## Computed values for point defects in crystals that contain nickel: distance to the site's neighbours, change in volume per atom and density of states near the Fermi level

Listed here are 6 point defects in crystals that contain nickel with their distance to the site's neighbours, change in volume per atom and density of states near the Fermi level, all calculated with PBEsol using the unnamed code.

```
crystal    crystal structure                                        defect  mean distance to neighbours (Å)  change in volume (%)  DOS within 0.4 eV of the Fermi level (states/eV per atom)
Ta3NiSi4                  Pm                                      12.5% As                             2.59                   1.5                                                        0.5
Ni2Cu3                  R-3m                                      12.5% Pt                             2.53                   2.6                                                        0.8
Ni3IrSi4                  Pm                                      12.5% Al                             2.52                   0.5                                                        0.3
NiPdGe                P4/nmm                    As-doped, cell of 24 atoms                             2.49                   0.4                                                        0.3
SrNiAgAs2              I-4m2  10% P, +2% biaxial strain in the (001) plane                             2.38                  -0.9                                                        0.4
Co5NiS8                F-43m                    Cu-doped, cell of 56 atoms                             2.20                   0.5                                                        0.6
```

Crystals with a larger change in volume per atom tend to have a larger distance to the site's neighbours as well. Cu-doped Co5NiS8 is an exception: its change in volume per atom is larger than that of As-doped NiPdGe (0.5 % against 0.4 %), yet its distance to the site's neighbours is smaller (2.20 Å against 2.49 Å). At 2.59 Å, the distance to the site's neighbours of Ta3NiSi4 with 12.5% As is the largest in the table. The distance to the site's neighbours of Cu-doped Co5NiS8, at 2.20 Å, is the smallest.